Calculations with PBE0@PBE in GPAW provided the maximum atomic spin moment and gap between filled and empty levels of 12 point defects in crystals that contain nitrogen, which are presented in the following table. The geometries were taken from an earlier relaxation with PBEsol.

\begin{tabular}{lrrrr}
\hline
crystal & crystal structure & defect & max. spin moment of an atom (μB) & gap between filled and empty levels (eV) \\
\hline
BN & – & N vacancy, sheet, cell of 31 atoms & 0.042 & 1.7 \\
Al2B3N5 & C2 & N vacancy (site 2 of 3), cell of 29 atoms & 0.076 & 1.9 \\
MgSiN2 & I-42d & Mg vacancy, cell of 31 atoms & 0.164 & 1.8 \\
Si2N2O & Cmc2\_1 & Sb-doped, cell of 30 atoms & 0.193 & 2.3 \\
Zr3Si3N8 & R3 & N vacancy (next to 1 Si), cell of 27 atoms & 0.196 & 1.7 \\
Si3N4 & I-43d & C-doped, cell of 28 atoms & 0.221 & 3.0 \\
GaAl3N4 & P-42m & Al vacancy (site 1 of 2), −3\% biaxial strain in the (001) plane, cell of 31 atoms & 0.224 & 1.6 \\
GaAlN2 & Cm & Ga vacancy (site 2 of 3), cell of 35 atoms & 0.224 & 1.2 \\
YAl2InN4 & P-42m & 25\% C & 0.228 & 2.2 \\
GaN & wurtzite & Ga vacancy, cell of 35 atoms & 0.233 & 1.0 \\
Ge3N4 & P6\_3/m & C-doped, cell of 28 atoms & 0.244 & 2.5 \\
Sn3N4 & P6\_3/m & 6.25\% C & 0.244 & 2.0 \\
\hline
\end{tabular}

For the crystals listed, maximum atomic spin moment and gap between filled and empty levels appear to be unrelated, at least in any clear way. The gap between filled and empty levels ranges from 1.0 eV for the Ga vacancy in GaN to 3.0 eV for C-doped Si3N4.